Calculated electron affinity, surface energy and band gap of films that contain oxygen

Listed are 8 films that contain oxygen with their electron affinity, surface energy and band gap, each calculated with r2SCAN+D3(BJ)-ATM in the unnamed plane-wave code.

\begin{tabular}{lrrrrr}
\hline
crystal & crystal structure & film & electron affinity (eV) & surface energy (J/m²) & band gap (eV) \\
\hline
KBrO3(11-20) & R3m & 8.9 Å & 2.18 & 0.27 & 4.67 \\
HfO2(101) & P4\_2/nmc & 11.7 Å & 2.26 & 1.49 & 4.79 \\
ZnAlNO(100) & Pca2\_1 & 5.5 Å & 3.06 & 1.64 & 2.57 \\
Mg4Zn3O7(001) & C2/m & 13.4 Å & 3.25 & 1.69 & 2.25 \\
Na2LiRh3O6(010) & C2/m & 14.1 Å & 3.44 & 2.22 & 0.18 \\
Ta2O5(010) & Cmmm & 6.5 Å & 3.47 & 0.93 & 2.43 \\
NbGaO4(001) & P2/c & 12.4 Å & 4.03 & 1.59 & 3.12 \\
NbVO5(010) & Cm & 3.7 Å & 4.52 & 0.66 & 2.63 \\
\hline
\end{tabular}

Crystals with a higher surface energy tend to have a smaller band gap. The tendency does not hold for HfO2(101) and NbVO5(010): the surface energy of HfO2(101) is higher (1.49 J/m² against 0.66 J/m²), but its band gap, 4.79 eV, is larger than that of NbVO5(010), 2.63 eV.